I ran CHGNet 0.3.0+D3(BJ) calculations in the chgnet package on 10 crystals that contain gallium to get their volume per atom and density. The table gives the results. The mean atomic mass is determined by the formula and is not a computed result.

\begin{tabular}{lrrrr}
\hline
crystal & structure & mean atomic mass (u) & volume per atom (Å³) & density (g/cm³) \\
\hline
GaAlSb2 & R3m & 85.06 & 28.503 & 5.0 \\
Ga4In4Se7S & Pm & 82.69 & 25.722 & 5.3 \\
Ga4TeSe2S & R3m & 74.56 & 23.901 & 5.2 \\
GaSe & P6\_3mc & 74.35 & 23.834 & 5.2 \\
GaSe & P6\_3/mmc & 74.35 & 23.840 & 5.2 \\
GaIn3P4 & R3m & 67.26 & 23.568 & 4.7 \\
Ga2AsP & P3m1 & 61.34 & 21.262 & 4.8 \\
AlGa6InP8 & Pm & 50.50 & 20.654 & 4.1 \\
GaInO3 & R3c & 46.51 & 11.189 & 6.9 \\
GaBPN & P-6m2 & 31.38 & 14.937 & 3.5 \\
\hline
\end{tabular}

Where the mean atomic mass is higher, the volume per atom tends to be larger too, with some exceptions. Compare GaInO3 with GaBPN: the first has the higher mean atomic mass (46.51 u against 31.38 u) and still the smaller volume per atom (11.189 Å³ against 14.937 Å³). In this set the volume per atom is smallest for GaInO3 (11.189 Å³) and largest for GaAlSb2 (28.503 Å³).